Table of density and mean nearest-neighbour distance for crystals that contain manganese

For 13 crystals that contain manganese, the density and mean nearest-neighbour distance were calculated with MACE-MPA-0, using MACE, and are listed below. The mean atomic mass is taken from the formula, not calculated.

```
crystal,structure,mean atomic mass (u),density (g/cm³),mean nearest-neighbour distance (Å)
ZrMnInAu,P4mm,114.5,10.2,2.853
MnPd2Sb,Heusler,97.4,9.5,2.805
MnFe2Co,Imma,56.4,8.1,2.472
Mn3FeGe4,R3,63.9,7.9,2.398
Mn4Co4CN,P4/mmm,48.2,7.6,2.017
MgMnRh4O8,F-43m,44.2,6.2,2.059
Mn3BiO8,R-3m,41.8,5.2,1.970
MnO2,P4_2nm,29.0,4.9,1.915
ScMnO3,R-3c,29.6,4.5,2.014
MnAsO4,Cmcm,32.3,4.3,1.754
Mn2AsCl,P3m1,55.1,3.7,2.473
CaMnS3,P6_3mc,38.2,3.2,2.438
MnS,wurtzite,43.5,3.1,2.464
```

The mean nearest-neighbour distance and the mean atomic mass tend to rise together: where the mean nearest-neighbour distance is larger, the mean atomic mass is mostly higher as well. Compared with Mn4Co4CN, CaMnS3 has a larger mean nearest-neighbour distance (2.438 Å against 2.017 Å) but a mean atomic mass that is lower (38.2 u against 48.2 u). This pair runs against the tendency. In the table, the mean nearest-neighbour distance of ZrMnInAu (2.853 Å) is the largest, and that of MnAsO4 (1.754 Å) the smallest.

Calculations of this kind do not show whether all of these crystals can be made. Some exist only on paper.